We calculated effective hole mass and minimum direct gap for 11 crystals of space group P2/m. The method was GLLB-SC, and the program was GPAW. The crystal structures were relaxed beforehand with PBE+D3(BJ). The calculations say nothing about whether each crystal can be made. Some are only known on paper.

```
crystal    hole mass (mₑ)  minimum direct gap (eV)
Ga4TeSe2S             0.3                    1.455
PtSnSe2S2             0.3                    0.905
ZrHfSe2S2             0.5                    1.294
ZrHf2TiS8             0.6                    1.016
W2SeS3                0.7                    1.716
ZrHfS4                0.7                    1.827
ZrHf3S8               0.7                    1.871
SnPbI4                0.7                    3.096
WMoTeSe3              1.1                    1.358
MgZnBr4               1.2                    5.365
CaMgCl4               1.5                    8.782
```

- The largest minimum direct gap belongs to CaMgCl4. The smallest belongs to PtSnSe2S2.
- The minimum direct gap and the effective hole mass tend to rise together.
- The tendency does not hold for Ga4TeSe2S and ZrHf2TiS8. Ga4TeSe2S has a larger minimum direct gap (1.455 eV vs. 1.016 eV). Its effective hole mass is nonetheless smaller (0.3 mₑ vs. 0.6 mₑ).